### Volume per atom and density for a set of crystals of space group Amm2

This table covers 8 crystals of space group Amm2. The columns give volume per atom and density, calculated with LDA using SIESTA.

| crystal | volume per atom (Å³) | density (g/cm³) |
|---|---|---|
| NaLi2S3 | 17.7 | 2.080 |
| AlB5As6 | 18.7 | 3.932 |
| In4As3P | 27.2 | 5.460 |
| Zr3Ti3Al2Ni | 17.3 | 5.645 |
| GeSnTeS | 24.5 | 5.949 |
| IrWO5 | 12.7 | 8.515 |
| NiCu5Sn2 | 13.1 | 9.716 |
| Ta2NbCN2 | 11.3 | 12.158 |

Crystals with a larger volume per atom mostly have a lower density. The tendency does not hold for In4As3P and NaLi2S3. In4As3P has a larger volume per atom (27.2 Å³ vs. 17.7 Å³). Its density is nonetheless higher (5.460 g/cm³ vs. 2.080 g/cm³). Despite its larger volume per atom, In4As3P has the higher density. Its mean atomic mass is 89 u, while that of NaLi2S3 is 22 u. The heavier atoms outweigh the extra volume.